The mean nearest-neighbour distance, elastic constant C44, bulk modulus and longitudinal speed of sound of crystals of space group P-43m from calculations

This table gives calculated mean nearest-neighbour distance, elastic constant C44, bulk modulus and longitudinal speed of sound for 10 crystals of space group P-43m. All values come from MACE-MPA-0 calculations that we run in MACE.

```json
[
  {"crystal": "In3BN4", "mean nearest-neighbour distance (Å)": 1.8261, "C44 (GPa)": 80, "bulk modulus (GPa)": 163, "longitudinal speed of sound (km/s)": 6.1},
  {"crystal": "Mg4VN4", "mean nearest-neighbour distance (Å)": 2.0465, "C44 (GPa)": 71, "bulk modulus (GPa)": 128, "longitudinal speed of sound (km/s)": 8.7},
  {"crystal": "Ca3ZnO4", "mean nearest-neighbour distance (Å)": 2.1482, "C44 (GPa)": 33, "bulk modulus (GPa)": 74, "longitudinal speed of sound (km/s)": 5.8},
  {"crystal": "V4GaNi4Si3", "mean nearest-neighbour distance (Å)": 2.3694, "C44 (GPa)": 68, "bulk modulus (GPa)": 152, "longitudinal speed of sound (km/s)": 6.2},
  {"crystal": "Zn4SeS3", "mean nearest-neighbour distance (Å)": 2.3823, "C44 (GPa)": 44, "bulk modulus (GPa)": 67, "longitudinal speed of sound (km/s)": 5.0},
  {"crystal": "Ge5Sn3", "mean nearest-neighbour distance (Å)": 2.5612, "C44 (GPa)": 28, "bulk modulus (GPa)": 53, "longitudinal speed of sound (km/s)": 3.9},
  {"crystal": "Zr3Ge4Sn", "mean nearest-neighbour distance (Å)": 2.6642, "C44 (GPa)": 4, "bulk modulus (GPa)": 54, "longitudinal speed of sound (km/s)": 3.5},
  {"crystal": "Ge3Sn5", "mean nearest-neighbour distance (Å)": 2.6917, "C44 (GPa)": 17, "bulk modulus (GPa)": 41, "longitudinal speed of sound (km/s)": 3.3},
  {"crystal": "Ga3In5Au4", "mean nearest-neighbour distance (Å)": 2.8104, "C44 (GPa)": 15, "bulk modulus (GPa)": 57, "longitudinal speed of sound (km/s)": 2.8},
  {"crystal": "Nb2Cd3Bi4", "mean nearest-neighbour distance (Å)": 2.8280, "C44 (GPa)": 9, "bulk modulus (GPa)": 47, "longitudinal speed of sound (km/s)": 2.7}
]
```

Crystals with a higher longitudinal speed of sound tend to have a smaller mean nearest-neighbour distance. The trend breaks for Mg4VN4 and In3BN4. Although the longitudinal speed of sound of Mg4VN4 is higher (8.7 km/s, compared with 6.1 km/s for In3BN4), the mean nearest-neighbour distance of Mg4VN4 is larger (2.0465 Å, compared with 1.8261 Å). The highest longitudinal speed of sound we find is that of Mg4VN4, 8.7 km/s, and the lowest longitudinal speed of sound is that of Nb2Cd3Bi4, 2.7 km/s. The 3 crystals that contain germanium have a mean longitudinal speed of sound of 3.6 km/s, while the others average 5.3 km/s.